This table covers 8 crystals that contain aluminium. For each crystal it gives the mean nearest-neighbour distance, band gap and effective hole mass. The values come from calculations with rSCAN, run in VASP 6.6.1.

| crystal | mean nearest-neighbour distance (Å) | band gap (eV) | hole mass (mₑ) |
|---|---|---|---|
| Al3InSb4 (R3m) | 2.6908 | 1.1 | 0.176 |
| Al3SbAs2 (P3m1) | 2.4914 | 1.0 | 0.253 |
| Al3InAs4 (R3m) | 2.4724 | 1.4 | 0.250 |
| Al4SbAs2P (Pmm2) | 2.4440 | 1.0 | 0.349 |
| Al5As2P3 (I-4m2) | 2.3975 | 1.8 | 0.353 |
| TaAlSn2O6 (P4/mmm) | 2.0585 | 1.5 | 0.382 |
| Ca2TaAlO6 (P4/mmm) | 2.0337 | 2.0 | 1.216 |
| AlGa2N3 (I-4m2) | 1.9184 | 2.9 | 0.517 |

Of the crystals in the table, 3 contain antimony. For these, the band gap averages 1.0 eV. For the rest, it averages 1.9 eV. Crystals with a larger band gap mostly have a smaller mean nearest-neighbour distance. Al3InSb4 and Al4SbAs2P form an exception. Al3InSb4 has the larger band gap of the two, with 1.1 eV against 1.0 eV. Its mean nearest-neighbour distance, however, is larger, with 2.6908 Å against 2.4440 Å. A calculated result does not prove that a crystal can be made. Some of these crystals exist only on paper.